**Computed density, formation energy and mean nearest-neighbour distance across crystals that contain scandium**

For 14 crystals that contain scandium, we calculated density, formation energy and mean nearest-neighbour distance with PBEsol, using the unnamed plane-wave code. The results are given in the following table. The mean atomic mass listed in the table is not a calculated result. It follows directly from the chemical formula.

```
crystal	structure	mean atomic mass (u)	density (g/cm³)	formation energy (eV/atom)	mean nearest-neighbour distance (Å)
ScZn2Te3Cl	P-6m2	85	6.06	-0.6049	2.738
Sc5GeTe4	I4/m	81	5.67	-1.1612	2.750
Sc5NiAg4	P4/mmm	71	6.41	-0.3307	2.867
ScGa2	cubic Laves	61	6.03	-0.5663	2.769
LaSc2BiO6	R3	53	6.65	-3.0011	2.121
ScTaO4	P2/c	48	6.95	-3.2629	1.951
Sc2Al2As3N	I4/mmm	48	4.63	-0.8417	2.317
Sc6Ga2O	Fm-3m	47	4.35	-1.0311	2.353
LuScMn4O8	C2/m	41	5.67	-2.2087	1.985
KScZr2O6	Amm2	36	4.32	-3.0977	2.085
Sc6AsN5	P31m	35	3.72	-1.6256	2.120
Sc7AlN8	C2/m	28	4.35	-1.9389	2.188
Sc2AlN3	P4/mmm	26	4.25	-1.7108	2.121
LiSc	P4mm	26	2.02	0.1235	2.998
```

The mean nearest-neighbour distance and the formation energy tend to rise together: a larger mean nearest-neighbour distance usually comes with a higher formation energy. An exception is found in Sc5GeTe4 and Sc2Al2As3N. The mean nearest-neighbour distance is 2.750 Å for Sc5GeTe4 and 2.317 Å for Sc2Al2As3N, so Sc5GeTe4 has the larger mean nearest-neighbour distance, while its formation energy, −1.1612 eV/atom, is lower than that of Sc2Al2As3N, −0.8417 eV/atom. LaSc2BiO6 and Sc6AsN5 have nearly the same mean nearest-neighbour distance (2.121 Å and 2.120 Å), but their formation energy differs clearly: −3.0011 eV/atom against −1.6256 eV/atom.